Crystals of four elements and their calculated maximum zone-centre phonon frequency without LO shift, longitudinal speed of sound and elastic constant C33

The following table covers 8 crystals of four elements. Their maximum zone-centre phonon frequency without LO shift, longitudinal speed of sound and elastic constant C33 are not measured values but results of PET-OMat-S calculations that I carried out with UPET.

| crystal | max. phonon at Γ, no LO shift (cm⁻¹) | longitudinal speed of sound (km/s) | C33 (GPa) |
|---|---|---|---|
| TiNb2CN2 (I4/mmm) | 731.9 | 8.055 | 440 |
| AlGa2AsN2 (P3m1) | 686.1 | 6.033 | 247 |
| YScGaN3 (P3m1) | 598.8 | 6.585 | 343 |
| Ga3InAsN3 (P3m1) | 583.5 | 5.467 | 218 |
| Y3Sc2InN6 (P3m1) | 576.7 | 7.268 | 325 |
| TiVMnNi (P4mm) | 331.2 | 6.055 | 226 |
| Ga2InBi2P (I-4m2) | 262.8 | 3.118 | 52 |
| Ca3Ag3SbP2 (P-6) | 225.3 | 4.392 | 100 |

Among these crystals, the longitudinal speed of sound reaches its maximum of 8.055 km/s for TiNb2CN2 and its minimum of 3.118 km/s for Ga2InBi2P. As a tendency, the elastic constant C33 and the longitudinal speed of sound rise together: the crystals whose elastic constant C33 is higher are mostly those whose longitudinal speed of sound is higher. AlGa2AsN2 does not fit this tendency: its elastic constant C33 is higher than that of TiVMnNi (247 GPa against 226 GPa), yet its longitudinal speed of sound is lower (6.033 km/s against 6.055 km/s). Taking the 5 crystals that contain nitrogen as a group, I obtain a mean longitudinal speed of sound of 6.682 km/s, against 4.522 km/s for all other entries. Whether each of these crystals can actually be made is not shown by such calculations. Some are known only on paper.